### Density of states near the Fermi level and work function of films that contain nitrogen

Below are 9 films that contain nitrogen with their density of states near the Fermi level and work function. We computed them with PBE, using CP2K. Geometries were taken from an earlier relaxation with PBEsol.

```
crystal          crystal structure    film  DOS within 0.2 eV of the Fermi level (states/eV per atom)  work function (eV)
NbMoN2(11-20)                P-6m2   8.8 Å                                                      0.375                 4.2
ZrTiN2(110)                 P4/mmm  11.0 Å                                                      0.400                 2.4
HfN(110)                 rock salt   9.5 Å                                                      0.410                 3.5
BaN2(010)                     C2/c   6.5 Å                                                      0.501                 1.9
Zr2Hf3TiN6(100)               C2/m   4.7 Å                                                      0.617                 3.3
Hf2Mo2CN(100)                 Cmmm  13.9 Å                                                      0.685                 3.7
TaNbN(100)                  P4/nmm   7.8 Å                                                      0.739                 3.7
Zr4CN(010)                    Cmmm  11.5 Å                                                      0.775                 3.1
WMoN(110)                   I4_1md   6.0 Å                                                      0.807                 4.2
```

Across the table, the density of states near the Fermi level ranges from 0.375 states/eV per atom for NbMoN2(11-20) to 0.807 states/eV per atom for WMoN(110). There is no clear trend between density of states near the Fermi level and work function among these crystals.